# Computed distance to the site's neighbours and change in volume per atom of point defects in crystals that contain barium

For 10 point defects in crystals that contain barium we compute the distance to the site's neighbours and change in volume per atom with CHGNet 0.3.0 in the chgnet package. The table gives the values.

```
crystal     crystal structure                                              defect  mean distance to neighbours (Å)  change in volume (%)
BaClF                  P4/nmm                           I-doped, cell of 24 atoms                             3.49                 3.592
Ba3Ti2TaO9               Cmmm                          Fe-doped, cell of 30 atoms                             2.19                 1.630
Ba5Ta4O15               P-3m1                           H-doped, cell of 24 atoms                             1.93                 1.104
Ba2TiSnO6               Fm-3m                          In-doped, cell of 40 atoms                             2.18                 0.697
Ba3SiO5                I4/mcm                          Ge-doped, cell of 72 atoms                             1.78                 0.596
BaMg2Bi2                P-3m1  8.33% In, +1.5% biaxial strain in the (0001) plane                             3.10                 0.252
BaRu2As2               I4/mmm                                              10% Zn                             2.59                -0.252
Ba3SrNb2O9              P-3m1                           W-doped, cell of 30 atoms                             1.91                -1.381
BaS                 rock salt                                            12.5% La                             3.02                -3.399
BaI2                    P-62m                                            16.7% Se                             3.11                -4.193
```

Among the crystals, I-doped BaClF reaches the largest distance to the site's neighbours with 3.49 Å, while Ge-doped Ba3SiO5 shows the smallest distance to the site's neighbours with 1.78 Å. The distance to the site's neighbours does not follow the change in volume per atom in any clear way across these crystals. Averaging over the 5 crystals that contain oxygen, we obtain a distance to the site's neighbours of 2.00 Å. The remaining crystals average 3.06 Å.